**Minimum direct gaps of crystals that contain rubidium**

The values in the table are computed ones: the minimum direct gaps of 10 crystals that contain rubidium, from TASK runs in GPAW. Before these calculations, the structures had already been relaxed with r2SCAN. The mean atomic mass in the table is not a result of the calculations but follows directly from the formula.

| crystal | structure | minimum direct gap (eV) | mean atomic mass (u) |
|---|---|---|---|
| RbMgSb | P4/nmm | 2.742 | 77 |
| Rb2Mg2SbP | P4mm | 2.836 | 62 |
| RbK2BiI6 | Fm-3m | 3.951 | 113 |
| Rb2Te | antifluorite | 4.585 | 100 |
| RbK2BiBr6 | Fm-3m | 4.740 | 85 |
| Rb3TeF | Pm-3m | 4.826 | 81 |
| Rb2SnF6 | Fm-3m | 8.165 | 45 |
| RbCl | rock salt | 8.463 | 60 |
| Rb2KInF6 | Fm-3m | 8.580 | 44 |
| RbCaF3 | cubic perovskite | 10.481 | 37 |

There is a tendency in the table: a higher mean atomic mass mostly comes with a smaller minimum direct gap. Compare Rb2Te with RbMgSb. Although Rb2Te has a higher mean atomic mass (100 u versus 77 u), its minimum direct gap is larger (4.585 eV versus 2.742 eV).